In this round I calculated lattice parameter c and mean nearest-neighbour distance for 8 crystals with the hcp structure using VASP with optB86b-vdW, and I list the values here.

\begin{tabular}{lrr}
\hline
crystal & c (Å) & mean nearest-neighbour distance (Å) \\
\hline
Zr & 5.139 & 3.17 \\
Os & 4.337 & 2.69 \\
Pt & 4.737 & 2.75 \\
Ag & 4.738 & 2.89 \\
Pd & 4.602 & 2.74 \\
Hf & 5.018 & 3.11 \\
Be & 3.565 & 2.21 \\
Ru & 4.258 & 2.64 \\
\hline
\end{tabular}

The order by lattice parameter c matches the order by mean nearest-neighbour distance exactly for all crystals in the table. Zr comes out with the largest mean nearest-neighbour distance in the table, 3.17 Å, while the smallest mean nearest-neighbour distance, 2.21 Å, belongs to Be.